# Calculated electron affinity and minimum direct gap of films with (11-20) faces

For 8 films with (11-20) faces we list here the electron affinity and minimum direct gap, which were obtained from calculations with vdW-DF2, carried out in SIESTA. It should be said that the structures were not relaxed in these calculations but had been relaxed beforehand with PBEsol.

```
crystal            crystal structure   film  electron affinity (eV)  minimum direct gap (eV)
CsKBr2(11-20)                  P-3m1  7.1 Å                   1.501                    3.858
Sc3C2F(11-20)                  P-3m1  6.6 Å                   2.270                    0.792
Al3SbAs2(11-20)                 P3m1  4.1 Å                   3.543                    2.083
AlIn4Sb5(11-20)                  R3m  9.1 Å                   3.867                    0.880
AlGaInN3(11-20)                 P3m1  9.8 Å                   4.513                    1.095
Al2Ga2InP5(11-20)                R3m  5.9 Å                   4.894                    0.732
GaInN2(11-20)                   P3m1  5.0 Å                   4.980                    0.549
ZnCd2HgO4(11-20)                P3m1  8.7 Å                   5.218                    0.662
```

The electron affinity broadly moves against the minimum direct gap, so that crystals whose minimum direct gap is larger tend to have an electron affinity that is smaller. The tendency does not hold everywhere. Compared with Sc3C2F(11-20), AlGaInN3(11-20) has the larger minimum direct gap (1.095 eV against 0.792 eV) but an electron affinity that is larger, 4.513 eV against 2.270 eV.

Averaged over the 4 crystals that contain indium, the minimum direct gap comes to 0.814 eV, compared with 1.849 eV for the remainder. The minimum direct gaps range from 0.549 eV for GaInN2(11-20) up to 3.858 eV for CsKBr2(11-20).